# Crystals that contain chromium: calculated net spin moments per atom

Calculated values of the net spin moments per atom for 10 crystals that contain chromium are summarized below. The calculations used r2SCAN as implemented in VASP 6.6.1. Relaxation of the crystal structures had been carried out earlier, with PBE+U. The mean atomic mass in the table is not a result of the calculations but follows directly from the formula.

| crystal | net moment per atom (μB) | mean atomic mass (u) |
|---|---|---|
| K3Cr2F9 (P6_3/mmc) | 0.00 | 28.02 |
| SrCrFeF7 (C2/c) | 0.00 | 32.84 |
| Rb3CrGe2O7 (P6_3/mmc) | 0.23 | 43.51 |
| Sr2La2Cr4O11 (Cmmm) | 0.00 | 44.05 |
| La3Cr5SnO14 (P321) | 0.65 | 44.32 |
| La2CrFeO6 (P2_1/c) | 0.80 | 48.17 |
| Sr2CrReO6 (Fm-3m) | 0.39 | 50.94 |
| Cs2Rb2Cr2O5 (C2/c) | 0.00 | 56.43 |
| Ba2CrOsO6 (Fm-3m) | 0.00 | 61.29 |
| CrBi2O5 (Cmc2_1) | 0.25 | 68.74 |

Averaged over the 3 crystals that contain lanthanum, the net spin moment per atom is 0.48 μB. For the remaining crystals, the average is 0.12 μB. Within this table, the net spin moment per atom and the mean atomic mass show no clear relation.